# Maximum shift of a host atom, maximum gap near the Fermi level and defect formation energy in point defects in crystals that contain silicon, calculated values

The table lists 11 point defects in crystals that contain silicon. For each crystal it gives the maximum shift of a host atom, maximum gap near the Fermi level and defect formation energy. All values were calculated with PBEsol in the unnamed plane-wave code.

```
crystal,crystal structure,defect,max. shift of a host atom (Å),max. gap near the Fermi level (eV),defect formation energy (eV)
Si2GeN4,P1,"Ge interstitial, cell of 29 atoms",0.29,1.97,4.28
Mg2HfSiO6,R3,"Mg-on-Si antisite, cell of 40 atoms",0.25,4.89,5.62
Zn4SiSnO8,I-4,"O vacancy (next to 1 Si), cell of 27 atoms",0.80,1.84,4.99
Si2SnO6,C2,"O vacancy (site 3 of 3), cell of 35 atoms",0.53,3.17,3.55
Zn2SiO4,I-42d,"Si interstitial, cell of 29 atoms",1.29,1.14,4.02
SiGe5N8,Cc,"Ge vacancy (site 3 of 5), cell of 27 atoms",0.29,1.78,9.45
Si3SnC4,P3m1,"Si vacancy (site 2 of 3), −1.5% biaxial strain in the (0001) plane, cell of 31 atoms",0.32,0.46,7.38
Si4SnC5,Cm,"Si vacancy (site 4 of 4), cell of 29 atoms",0.23,0.60,8.21
LaTaSi2O8,I-4m2,"La vacancy, cell of 47 atoms",0.14,3.32,14.25
SiO2,Ima2,"O vacancy (site 3 of 3), cell of 35 atoms",0.34,5.32,1.08
SiGe4SnN8,R3m,"Ge vacancy (4-fold site), cell of 27 atoms",0.22,0.83,8.26
```

- The largest maximum shift of a host atom belongs to the Si interstitial in Zn2SiO4, with 1.29 Å. The smallest belongs to the La vacancy in LaTaSi2O8, with 0.14 Å.
- Crystals with a larger maximum shift of a host atom mostly have a lower defect formation energy. This is a tendency, not a strict rule.
- Compare the O vacancy in Zn4SiSnO8 with the O vacancy in SiO2. The maximum shift of a host atom is larger for the O vacancy in Zn4SiSnO8, at 0.80 Å against 0.34 Å. The defect formation energy of the O vacancy in Zn4SiSnO8, 4.99 eV, is nevertheless higher than that of the O vacancy in SiO2, 1.08 eV.
- The Ge vacancy in SiGe5N8 and the Si vacancy in Si4SnC5 are also an exception. The Ge vacancy in SiGe5N8 has the larger maximum shift of a host atom, with 0.29 Å against 0.23 Å. Yet its defect formation energy is higher, with 9.45 eV against 8.21 eV.

The defect energies use the pure elements as the source and sink of atoms. The defects are neutral.